### Calculated values of minimum direct gap and volume per atom for crystals of space group P-6m2

This table collects our PBEsol results for the minimum direct gap and volume per atom of 7 crystals of space group P-6m2. We run all calculations in the unnamed plane-wave code.

| crystal | minimum direct gap (eV) | volume per atom (Å³) |
|---|---|---|
| HgPb5S6 | 1.294 | 30.24 |
| Ca2TeSe | 1.790 | 28.50 |
| SnSiO4 | 2.789 | 22.38 |
| Na2LiCuSe2 | 0.281 | 19.65 |
| Sc3AlN4 | 1.614 | 12.38 |
| Sc2AlInO6 | 2.741 | 11.63 |
| ScAlN2 | 1.772 | 11.60 |

The volume per atom is largest for HgPb5S6, at 30.24 Å³, and smallest for ScAlN2, at 11.60 Å³. In this table, minimum direct gap and volume per atom show no clear relation.

The mean volume per atom comes to 11.87 Å³ for the 3 crystals that contain scandium and to 25.19 Å³ for the others. We find nearly the same minimum direct gap for Ca2TeSe and ScAlN2, 1.790 eV and 1.772 eV, while their values of volume per atom, 28.50 Å³ and 11.60 Å³, differ clearly.